**Table of elastic constant C44, Young's modulus and formation energy for crystals of two elements**

We calculate the elastic constant C44, Young's modulus and formation energy of 9 crystals of two elements with WC, using GPAW, and collect the results below.

| crystal | structure | C44 (GPa) | Young's modulus (GPa) | formation energy (eV/atom) |
|---|---|---|---|---|
| WO3 | ReO3 type | 70 | 334.1 | -2.174 |
| SiGe | zinc blende | 69 | 137.4 | 0.026 |
| WS3 | ReO3 type | 22 | 112.8 | -0.050 |
| Mg2Si | antifluorite | 46 | 108.8 | -0.171 |
| Mg2Ge | antifluorite | 43 | 102.4 | -0.293 |
| PbSe | rock salt | 17 | 75.7 | -0.537 |
| InAs | zinc blende | 35 | 68.3 | -0.205 |
| Mg2Pb | antifluorite | 26 | 59.7 | -0.121 |
| CdTe | wurtzite | 12 | 37.6 | -0.375 |

At 70 GPa, the elastic constant C44 of WO3 is the highest in the set. CdTe has the lowest, 12 GPa. Crystals with a higher Young's modulus mostly have a higher elastic constant C44 as well. One exception is WS3 compared with Mg2Ge. Its Young's modulus is higher (112.8 GPa against 102.4 GPa), while its elastic constant C44 is lower (22 GPa against 43 GPa).